The table summarizes r2SCAN results from VASP for the net spin moment per atom and band gap on the k-point mesh of 8 crystals of four elements. We used crystal structures relaxed earlier with PBE+U. Gaps under 0.1 eV are given as zero. Only the mean atomic mass is not computed here. It is fixed by the formula of each crystal.

```
crystal	net moment per atom (μB)	mean atomic mass (u)	gap on the k-point mesh (eV)
CaV3CoO10 (P-1)	0.00	27.46	1.08
Sr2CrBiO5 (Ima2)	0.33	57.36	0.27
Nb2VCoO8 (Cmm2)	0.00	35.31	0.28
Ni2W2Pb4O13 (Imm2)	0.27	72.47	0.00
K2NiHgF6 (Fm-3m)	0.00	45.15	1.76
Mn3SnPbO9 (Cc)	0.50	45.34	0.00
Sr3VCuO6 (R-3c)	0.00	43.03	0.75
AlNiCuF6 (P321)	0.22	29.25	0.29
```

The net spin moment per atom and the band gap on the k-point mesh tend to run counter to each other, with a larger net spin moment per atom generally accompanied by a smaller band gap on the k-point mesh. Sr2CrBiO5 does not fit this tendency: its net spin moment per atom is larger than that of Ni2W2Pb4O13 (0.33 μB against 0.27 μB), yet its band gap on the k-point mesh is larger (0.27 eV against 0.00 eV). Taken as a group, the 3 crystals that contain vanadium show a mean net spin moment per atom of 0.00 μB. For the remaining crystals the mean is 0.26 μB. Not all of these crystals need be possible to make, and calculations of this kind cannot settle the question. Some exist only on paper.